# Calculated Drude plasma energy and lattice parameter b for crystals of space group Immm

Below are Drude plasma energy and lattice parameter b for 17 crystals of space group Immm. Every value is a calculated result. The calculations used r2SCAN and were run in the unnamed code.

| crystal | Drude plasma energy (eV) | b (Å) |
|---|---|---|
| Lu2AlSi2 | 4.53 | 5.6237 |
| Zr2AlSi2 | 4.27 | 5.6050 |
| Hf2AlSi2 | 4.44 | 5.5674 |
| Sc2AlSi2 | 4.32 | 5.5176 |
| Nb2PtSi2 | 3.52 | 5.2266 |
| Nb2NiSi2 | 2.67 | 5.0375 |
| Nb2CoSi2 | 3.66 | 5.0233 |
| Zr3CN2 | 6.81 | 4.6205 |
| Hf3CN2 | 7.19 | 4.5563 |
| Nb3Al | 4.54 | 4.5489 |
| CoW2B2 | 4.48 | 4.5397 |
| AlMo3 | 4.89 | 4.4117 |
| VMo3 | 7.24 | 4.3906 |
| Ti2VC3 | 4.72 | 4.2632 |
| Ti3CN2 | 6.20 | 4.2548 |
| Rh2Ir | 8.45 | 3.8163 |
| Cu2Ru | 6.47 | 3.7598 |

The highest Drude plasma energy in the table is that of Rh2Ir, 8.45 eV. The lowest is that of Nb2NiSi2, 2.67 eV. Sorting by lattice parameter b gives a rough picture of the Drude plasma energy. Crystals with a larger lattice parameter b mostly have a lower Drude plasma energy.

Compare Lu2AlSi2 with Nb2NiSi2. The lattice parameter b is 5.6237 Å for Lu2AlSi2 and 5.0375 Å for Nb2NiSi2, so it is larger for Lu2AlSi2. The Drude plasma energy is 4.53 eV for Lu2AlSi2 and 2.67 eV for Nb2NiSi2, which is higher for Lu2AlSi2. A further exception concerns Hf3CN2 and Ti2VC3. Of the two, Hf3CN2 has the larger lattice parameter b: 4.5563 Å compared with 4.2632 Å. Yet the Drude plasma energy of Hf3CN2 is higher than that of Ti2VC3: 7.19 eV compared with 4.72 eV.